### Table of band gap, ionisation energy and electron affinity for films that contain phosphorus

For 7 films that contain phosphorus, the band gap, ionisation energy and electron affinity were calculated with HSE06, using Quantum ESPRESSO. The results are given in the table below. The structures entering these calculations were taken from an earlier relaxation with r2SCAN.

| crystal | crystal structure | film | band gap (eV) | ionisation energy (eV) | electron affinity (eV) |
|---|---|---|---|---|---|
| BP(110) | zinc blende | 20.8 Å | 1.2 | 6.007 | 4.84 |
| B6P(0001) | R-3m | 7.9 Å | 2.1 | 6.038 | 3.93 |
| B2PN(11-20) | R3m | 5.8 Å | 2.1 | 5.944 | 3.87 |
| AlP(10-10) | wurtzite | 16.7 Å | 2.6 | 6.153 | 3.59 |
| Al2PN(11-20) | P3m1 | 8.6 Å | 2.0 | 5.486 | 3.50 |
| CaZn2P2(11-20) | P-3m1 | 8.0 Å | 2.0 | 4.557 | 2.55 |
| Sr3P4(010) | Fdd2 | 12.9 Å | 1.6 | 3.597 | 2.02 |

On the whole, a larger electron affinity goes together with a higher ionisation energy in this table. An exception is found in BP(110) and AlP(10-10): although the electron affinity of BP(110) is larger (4.84 eV against 3.59 eV), its ionisation energy is lower than that of AlP(10-10) (6.007 eV against 6.153 eV). Among the crystals listed, 3 contain boron. Their mean electron affinity is 4.21 eV, compared with 2.92 eV for the rest. The electron affinity is largest for BP(110), at 4.84 eV, and smallest for Sr3P4(010), at 2.02 eV.